# Calculated density of states near the Fermi level and change in volume per atom of tin-doped crystals

The values in this table are calculated density of states near the Fermi level and change in volume per atom for 8 tin-doped crystals, obtained with HSE06 as implemented in the unnamed plane-wave code.

```
crystal    crystal structure                      defect  DOS within 0.4 eV of the Fermi level (states/eV per atom)  change in volume (%)
AlNi               CsCl type  Sn-doped, cell of 32 atoms                                                      0.263                  3.97
In2Pt           antifluorite  Sn-doped, cell of 24 atoms                                                      0.320                  3.17
Ti5Se4                  I4/m  Sn-doped, cell of 27 atoms                                                      0.438                  2.96
BaCu4As2                R-3m  Sn-doped, cell of 28 atoms                                                      0.164                  2.10
HfSi2                   Cmcm  Sn-doped, cell of 30 atoms                                                      0.218                  1.85
TiPt3             Cu3Au type  Sn-doped, cell of 32 atoms                                                      0.583                  1.19
Ti2GaC              P6_3/mmc  Sn-doped, cell of 32 atoms                                                      0.248                  0.94
In7Sb2As5               C2/m  Sn-doped, cell of 28 atoms                                                      0.422                  0.17
```

Here the density of states near the Fermi level shows no consistent relation to the change in volume per atom. Of all entries, Sn-doped TiPt3 has the highest density of states near the Fermi level (0.583 states/eV per atom) and Sn-doped BaCu4As2 the lowest (0.164 states/eV per atom). The mean density of states near the Fermi level is 0.423 states/eV per atom for the 3 crystals that contain titanium and 0.277 states/eV per atom for the others.